# Computed volume per atom, density and formation energy of crystals of space group P-6m2 that contain gold

This table gives calculated values of the volume per atom, density and formation energy for 10 crystals of space group P-6m2 that contain gold. The calculations used PET-OMat-S and were carried out in UPET 0.3.1.

```
crystal	volume per atom (Å³)	density (g/cm³)	formation energy (eV/atom)
Ni6AuHg	12.867	12.09	0.148
In2Ni2AgAu	17.038	10.59	0.081
Ag2AuSn	19.968	11.05	0.041
AgAu4Sn	19.218	14.61	-0.038
K3Au3Bi2	31.603	7.40	-0.055
AlInCu2Au2	16.051	11.43	-0.082
V2CuAuTe4	27.813	6.51	-0.099
AlAgAu4	17.579	14.53	-0.147
Al6CoAu	16.038	5.41	-0.172
Th2Co3Au	19.725	11.76	-0.251
```

- The density does not follow the volume per atom in any recognizable way across the crystals listed.
- Density is obtained as the ratio of the mean atomic mass to the volume per atom. When these are expressed in u and Å³ respectively, the quotient multiplied by 1.6605 yields g/cm³.
- The highest density in the table belongs to AgAu4Sn, with 14.61 g/cm³. The lowest density is that of Al6CoAu, with 5.41 g/cm³.